The distance to the site's neighbours, change in volume per atom and substitution energy of 7 point defects in crystals that contain arsenic were computed in the unnamed plane-wave code at the r2SCAN+rVV10 level and are listed here.

```
crystal     crystal structure                      defect  mean distance to neighbours (Å)  change in volume (%)  substitution energy (eV)
Cu3AsS4                 I-42m   P-doped, cell of 32 atoms                           2.1024                  -1.3                     -0.61
InAs              zinc blende  Pd-doped, cell of 32 atoms                           2.4496                  -1.4                      1.96
Cd2Si2As3P                 C2   S-doped, cell of 32 atoms                           2.4998                   0.7                      0.50
SrCuAs               P6_3/mmc  Pd-doped, cell of 24 atoms                           2.5116                   0.9                     -0.51
CdGeAs2                 I-42d  Ag-doped, cell of 40 atoms                           2.5510                  -0.6                      1.12
Ge2As2Te5               P-3m1  Sn-doped, cell of 36 atoms                           3.0392                   1.2                     -0.35
As2Te3                   C2/m  Pb-doped, cell of 30 atoms                           3.1126                   1.5                     -0.18
```

Where the change in volume per atom is larger, the distance to the site's neighbours is usually larger too. P-doped Cu3AsS4 and Pd-doped InAs run against this tendency: P-doped Cu3AsS4 has the larger change in volume per atom (-1.3 % against -1.4 %), yet its distance to the site's neighbours is smaller, 2.1024 Å against 2.4496 Å.